# Minimum direct gaps of crystals that contain oxygen

We calculated minimum direct gaps for 14 crystals that contain oxygen with vdW-DF-cx, using SIESTA 5.4.2, and put the results in the table below. For the structures, we started from ones relaxed with r2SCAN. Just to be clear, the mean atomic mass comes from the formula, not from the calculations.

<table>
<tr><th>crystal</th><th>mean atomic mass (u)</th><th>minimum direct gap (eV)</th></tr>
<tr><td>ScGe3H3O6 (R3m)</td><td>27.84</td><td>2.28</td></tr>
<tr><td>BaGeH2O4 (I-42d)</td><td>34.50</td><td>4.46</td></tr>
<tr><td>KLaTi2O6 (I-42m)</td><td>36.97</td><td>1.92</td></tr>
<tr><td>LuAl2CNO (R-3m)</td><td>45.16</td><td>1.17</td></tr>
<tr><td>Mg2ZnCd3O6 (P2/m)</td><td>45.60</td><td>0.79</td></tr>
<tr><td>Zr3HfO8 (Pmmm)</td><td>48.35</td><td>3.30</td></tr>
<tr><td>KLaSn2O6 (I-42m)</td><td>51.14</td><td>1.50</td></tr>
<tr><td>CaHfO3 (P6_3/mmc)</td><td>53.31</td><td>3.73</td></tr>
<tr><td>HfTiN2O (I4mm)</td><td>54.07</td><td>1.37</td></tr>
<tr><td>ZrHfN2O (I4mm)</td><td>62.75</td><td>2.00</td></tr>
<tr><td>KLaHf2O6 (I-42m)</td><td>63.10</td><td>3.97</td></tr>
<tr><td>Hf4ZnCdO10 (Amm2)</td><td>65.73</td><td>3.74</td></tr>
<tr><td>RbAgO (I4/mmm)</td><td>69.78</td><td>1.48</td></tr>
<tr><td>HfPbO3 (P6_3/mmc)</td><td>86.74</td><td>2.98</td></tr>
</table>

There's no obvious trend connecting minimum direct gap with mean atomic mass in these data. The 3 crystals that contain nitrogen have a mean minimum direct gap of 1.51 eV, the rest 2.74 eV.